Calculated elastic constant C11, volume per atom and minimum optical phonon frequency of crystals of space group I4/mmm

Listed here are 6 crystals of space group I4/mmm with their elastic constant C11, volume per atom and minimum optical phonon frequency. All values were calculated with PBEsol in Quantum ESPRESSO.

```
crystal   C11 (GPa)  volume per atom (Å³)  min. optical phonon at Γ (cm⁻¹)
Sr4Sb2O        94.8                29.629                            −40.7
TlCu2S2        98.5                18.212                             38.3
BaAl4          93.0                22.953                             77.5
Li2P2C         35.4                23.519                             82.1
Sc3In2N5      383.8                11.728                            105.5
TlPd3         217.1                16.095                            121.9
```

Crystals with a larger volume per atom mostly have a lower elastic constant C11. For Sr4Sb2O and BaAl4, the tendency is reversed. Although Sr4Sb2O has the larger volume per atom (29.629 Å³ against 22.953 Å³), its elastic constant C11 of 94.8 GPa is higher than that of BaAl4, 93.0 GPa. Of all entries, Sr4Sb2O has the largest volume per atom (29.629 Å³) and Sc3In2N5 the smallest (11.728 Å³). Where a frequency below is negative, it denotes an imaginary mode, which indicates that the structure is unstable as given.